The table gives calculated values of the densities of states near the Fermi level for 17 crystals that contain tantalum. The calculations were done in SIESTA with WC. Before these calculations, the crystal structures were relaxed with PBEsol, which is another method. The mean atomic mass is included for comparison. It is found from the formula rather than from the calculations.

```
crystal                DOS within 0.2 eV of the Fermi level (states/eV per atom)  mean atomic mass (u)
Ta3Au (Pm-3n)                                                               1.39                   185
K2TaCl6 (Fm-3m)                                                             0.77                    52
TaNiSi (half-Heusler)                                                       0.72                    89
TaNi6W (P-6m2)                                                              0.59                    90
ZrTa2NbSi4 (Pmmm)                                                           0.45                    82
Ti2TaMoSi4 (Pmm2)                                                           0.44                    61
Ta4VC5 (R-3m)                                                               0.38                    83
Ta2NbGe6 (C222)                                                             0.38                    99
TaVC (P3m1)                                                                 0.38                    81
TaC (zinc blende)                                                           0.36                    96
Ti2TaC2N (I4mm)                                                             0.34                    52
Ta4CrC5 (R-3m)                                                              0.33                    84
TaWGe4 (Cmmm)                                                               0.28                   109
HfTa2Si6 (C222)                                                             0.21                    79
Ta2NbN3 (P-62m)                                                             0.13                    83
TaNb4N5 (Amm2)                                                              0.10                    62
LaTaCd2N4 (I-4m2)                                                           0.06                    75
```

No clear tendency links the density of states near the Fermi level to the mean atomic mass in these results. The mean density of states near the Fermi level is 0.16 states/eV per atom for the 4 crystals that contain nitrogen and 0.51 states/eV per atom for the others.